## Crystals that contain indium: band gaps

For 7 crystals that contain indium I calculated the band gaps with PBE, using CP2K. The results are in the table below. Mean atomic masses are not from the calculations but from the formulas.

```
crystal    structure  mean atomic mass (u)  band gap (eV)
Sc2AlInN4      P-4m2                  36.0          1.704
ScAlIn2N4       Cmmm                  44.7          0.762
InSb            Pmmn                 118.3          0.000
InCuSn2        P-6m2                 103.9          0.000
Li2ScInO4      I-4m2                  29.7          2.740
CrIn2O6        P-31m                  42.0          0.452
MgHfIn2O6      P-6m2                  52.8          0.359
```

The 3 crystals that contain scandium have a mean band gap of 1.735 eV. The others average 0.203 eV. On the whole, band gap falls as mean atomic mass rises in this table, with some exceptions. One case against the trend: for ScAlIn2N4 the mean atomic mass is 44.7 u and the band gap is 0.762 eV, for CrIn2O6 the mean atomic mass is 42.0 u and the band gap is 0.452 eV. The higher mean atomic mass here comes with the larger band gap.